Computed mean nearest-neighbour distance and density for crystals of space group Pm

For 12 crystals of space group Pm, the mean nearest-neighbour distance and density were calculated with PBE using VASP, and the results are collected below.

| crystal | mean nearest-neighbour distance (Å) | density (g/cm³) |
|---|---|---|
| GeSnBiSb3Te8 | 2.9978 | 6.596 |
| Cd3HgSe3S | 2.6340 | 5.754 |
| ZnCdTeSe | 2.5967 | 5.399 |
| AlGaIn8As8P2 | 2.5905 | 5.003 |
| Mo2SiGe3 | 2.5849 | 7.751 |
| Al2GaBSb4 | 2.5031 | 4.789 |
| NiPtRu2Ge4 | 2.4541 | 10.220 |
| Ni2PtRuSi4 | 2.3552 | 8.125 |
| LuSbPNF2 | 2.1519 | 5.751 |
| AlGa3In4SbN7 | 2.0625 | 6.180 |
| HfTi2NbO8 | 1.9992 | 5.929 |
| WSi2GeO8 | 1.8328 | 6.581 |

Within these crystals, the mean nearest-neighbour distance gives little guide to the density. For AlGaIn8As8P2 and Mo2SiGe3, the mean nearest-neighbour distance is almost the same, 2.5905 Å and 2.5849 Å, whereas the density is clearly different, 5.003 g/cm³ and 7.751 g/cm³. NiPtRu2Ge4 has the highest density (10.220 g/cm³) and Al2GaBSb4 the lowest density (4.789 g/cm³).